The table below lists the volume per atom, elastic constant C13, Debye temperature and Poisson's ratio of 6 crystals that contain lithium, all calculated with PET-OMat-S in UPET. Whether every crystal in the list can be made is not something these calculations reveal, and some of them exist only on paper.

| crystal | structure | volume per atom (Å³) | C13 (GPa) | elastic Debye temperature (K) | Poisson's ratio |
|---|---|---|---|---|---|
| LiCu2H6 | P321 | 7.1 | 25 | 528 | 0.259 |
| Li12CrMoN8 | P-4m2 | 9.6 | 33 | 780 | 0.175 |
| Li2HfWO6 | R3 | 11.0 | 90 | 532 | 0.212 |
| LiAlS2 | R3m | 20.1 | 16 | 379 | 0.282 |
| Li3SbSe3 | R-3 | 23.4 | 13 | 243 | 0.210 |
| LiIn2AgS4 | I-4 | 24.3 | 36 | 236 | 0.326 |

If we order the crystals by Debye temperature, the Poisson's ratio mostly decreases along the list, so a higher Debye temperature tends to come with a lower Poisson's ratio. LiCu2H6 and Li3SbSe3 go against this tendency. LiCu2H6 has the higher Debye temperature (528 K against 243 K), yet its Poisson's ratio is higher: 0.259 against 0.210. The Poisson's ratio ranges from 0.175 for Li12CrMoN8 up to 0.326 for LiIn2AgS4.